### Calculated defect formation energy, maximum shift of a host atom, outward shift of the neighbours and maximum gap near the Fermi level of point defects in crystals that contain silicon

We calculate the defect formation energy, maximum shift of a host atom, outward shift of the neighbours and maximum gap near the Fermi level of 12 point defects in crystals that contain silicon. We use LDA and run the calculations in VASP. The table below shows the results.

\begin{tabular}{lrrrrrr}
\hline
crystal & crystal structure & defect & defect formation energy (eV) & max. shift of a host atom (Å) & mean outward shift of neighbours (Å) & max. gap near the Fermi level (eV) \\
\hline
TiSiN2O & P2\_1 & Ti vacancy, cell of 29 atoms & 13.7 & 0.78 & 0.233 & 2.0 \\
Si5GeN8 & I-4 & Si vacancy (site 2 of 2), cell of 27 atoms & 11.1 & 0.24 & 0.191 & 2.8 \\
ZrSi5N8 & I-4 & Si vacancy (site 2 of 2), cell of 27 atoms & 8.4 & 1.09 & 0.638 & 2.3 \\
SiC & P3m1 & Si vacancy (site 2 of 5), cell of 39 atoms & 7.4 & 0.31 & 0.251 & 0.5 \\
ZrSiO4 & I4\_1/amd & O vacancy, cell of 35 atoms & 6.2 & 0.24 & -0.228 & 2.6 \\
Mg2SiSnN4 & I-4 & Mg-on-Si antisite, cell of 32 atoms & 6.0 & 0.25 & 0.251 & 2.1 \\
SiGeO4 & Pc & Ge-on-Si antisite, cell of 24 atoms & 3.6 & 0.15 & 0.117 & 4.2 \\
Mg2SiGeN4 & P2\_1 & Ge-on-Si antisite, cell of 32 atoms & 2.5 & 0.10 & 0.091 & 3.6 \\
Si2Ge & P-3m1 & Si-on-Ge antisite, +1\% biaxial strain in the (0001) plane, cell of 24 atoms & 0.1 & 0.04 & -0.034 & 0.4 \\
Si3Ge3N8 & P-6 & Si-on-Ge antisite, cell of 28 atoms & -2.5 & 0.08 & -0.077 & 3.4 \\
Sr4SiIBr3 & P-43m & Br-on-Si antisite, cell of 36 atoms & -2.7 & 0.54 & 0.138 & 0.3 \\
Si4SnC5 & R3m & Si-on-Sn antisite, cell of 40 atoms & -3.2 & 0.23 & -0.185 & 1.3 \\
\hline
\end{tabular}

As a rule, a larger maximum shift of a host atom comes with a larger outward shift of the neighbours. The rule is a tendency, not a law. The Ge-on-Si antisite in Mg2SiGeN4 has a maximum shift of a host atom of 0.10 Å and an outward shift of the neighbours of 0.091 Å. The O vacancy in ZrSiO4 has a larger maximum shift of a host atom, 0.24 Å. Its outward shift of the neighbours, −0.228 Å, is nonetheless smaller. This pair goes against the trend. The maximum shift of a host atom of the Si vacancy in ZrSi5N8 is 1.09 Å. This is the largest value here. The smallest value belongs to the Si-on-Ge antisite in Si2Ge, at 0.04 Å. All defects here are neutral, and we take their energies for atoms exchanged with the pure elements.